The change in volume per atom and distance to the site's neighbours in this table belong to 12 point defects in crystals that contain ruthenium and result from calculations with r2SCAN in VASP.

```
crystal,crystal structure,defect,change in volume (%),mean distance to neighbours (Å)
Ru7B3,P6_3mc,16.7% C,0.0,2.11
IrRuO4,P-42_1m,"Bi-doped, cell of 24 atoms",4.5,2.13
LiCrRu2,Heusler,"Ni-doped, cell of 32 atoms",-0.6,2.49
HfRuP,P-62m,"B-doped, cell of 27 atoms",-1.1,2.53
Al2CoRu,R-3m,25% Sn,7.2,2.62
AlRu,CsCl type,12.5% Sb,2.8,2.63
Al5Rh2Ru3,C2/m,20% Sn,5.2,2.64
TiRu,CsCl type,"Sc-doped, cell of 32 atoms",0.8,2.71
NbRu3,Cu3Au type,16.7% Co,-2.8,2.71
RuGe,CsCl type,"Au-doped, cell of 32 atoms",1.7,2.71
Ru4SiGe3,R3,"Co-doped, cell of 32 atoms",-0.7,2.73
RuTe2,Pa-3,25% In,9.3,2.98
```

If you sort by change in volume per atom, the distances to the site's neighbours come out with no clear pattern.